Calculated defect formation energy and outward shift of the neighbours for point defects in crystals that contain tin

The 18 point defects in crystals that contain tin in the table below are compared by their defect formation energy and outward shift of the neighbours. Every entry is a calculated value, obtained with LDA as implemented in CP2K.

| crystal | crystal structure | defect | defect formation energy (eV) | mean outward shift of neighbours (Å) |
|---|---|---|---|---|
| Si7Sn | P-43m | Si vacancy (next to 3 Si and 1 Sn), cell of 31 atoms | 2.5 | −0.4 |
| TiSnTe4 | P2/m | Ti-on-Sn antisite, cell of 24 atoms | −1.7 | −0.2 |
| Cu2ZnSnS4 | I-42m | Sn vacancy, cell of 31 atoms | 3.4 | −0.2 |
| Ag4SnBi | F-43m | Ag vacancy, cell of 23 atoms | 0.7 | −0.1 |
| SnS2 | CdI2 type | Sn-on-S antisite, +1% biaxial strain in the (0001) plane, cell of 27 atoms | 1.4 | −0.1 |
| Sn4Te2SeS | P2/m | S vacancy, −1.5% biaxial strain in the (001) plane, cell of 31 atoms | 2.3 | −0.1 |
| MoSnS4 | P-6m2 | S-on-Sn antisite, +2.4% biaxial strain in the (0001) plane, cell of 24 atoms | 2.2 | 0.0 |
| Al2CdSnO6 | P-3m1 | O vacancy (next to 3 Al), cell of 29 atoms | 6.3 | 0.0 |
| ZrSnSe2S2 | Pm | S-on-Se antisite (next to 2 Sn and 1 Zr), cell of 24 atoms | −0.3 | 0.0 |
| Si2GeSn | Pmm2 | Si-on-Ge antisite, cell of 32 atoms | 0.1 | 0.0 |
| Cu3Sn | P6_3/mmc | Cu vacancy, cell of 23 atoms | 0.4 | 0.0 |
| Sn4Se3S5 | P3m1 | Se-on-Sn antisite (site 2 of 4), cell of 36 atoms | 1.4 | 0.0 |
| PbSnS2 | Amm2 | Sn-on-S antisite (5-fold site), cell of 24 atoms | 2.5 | 0.0 |
| SnTeS | P3m1 | Te-on-S antisite (site 1 of 2), cell of 24 atoms | 0.6 | 0.1 |
| SnTe2 | Fd-3m | Sn-on-Te antisite, cell of 24 atoms | 0.3 | 0.1 |
| TiSn2Se6 | P-3m1 | Sn-on-Ti antisite, cell of 36 atoms | 2.5 | 0.1 |
| TiSnTe2S2 | P3m1 | Te vacancy (next to 3 Ti), cell of 23 atoms | 2.2 | 0.2 |
| Si3Sn | P-4m2 | Sn-on-Si antisite (next to 4 Si), cell of 32 atoms | −0.3 | 0.2 |

The outward shift of the neighbours does not appear to follow the defect formation energy in any recognisable way here. Each defect is neutral, and its energy is calculated for atoms exchanged with the pure elements.